## Computed minimum direct gaps for crystals that contain oxygen

Calculated values, HSE06 in VASP 6.6.1: minimum direct gaps for 8 crystals that contain oxygen, one row per crystal. All geometries come from an earlier relaxation with LDA. Mean atomic masses follow from the formulas alone.

```
crystal,structure,minimum direct gap (eV),mean atomic mass (u)
CO2,Fd-3m,6.015,14.67
Li8SnO6,P6_3cm,4.251,18.01
MgZnO2,P4/mmm,4.981,30.42
MgZnO2,R3m,3.269,30.42
BaTiO3,cubic perovskite,3.266,46.64
W3MoO12,I4mm,1.339,52.47
HfTiPb2O6,P4/mmm,2.817,73.68
TiPbBi2O6,R3,3.325,76.90
```

Where the minimum direct gap is larger, the mean atomic mass is usually lower. The rule is not strict. TiPbBi2O6 and BaTiO3 do not fit the trend: minimum direct gap 3.325 eV against 3.266 eV, yet mean atomic mass 76.90 u against 46.64 u, so the mean atomic mass of TiPbBi2O6 is higher.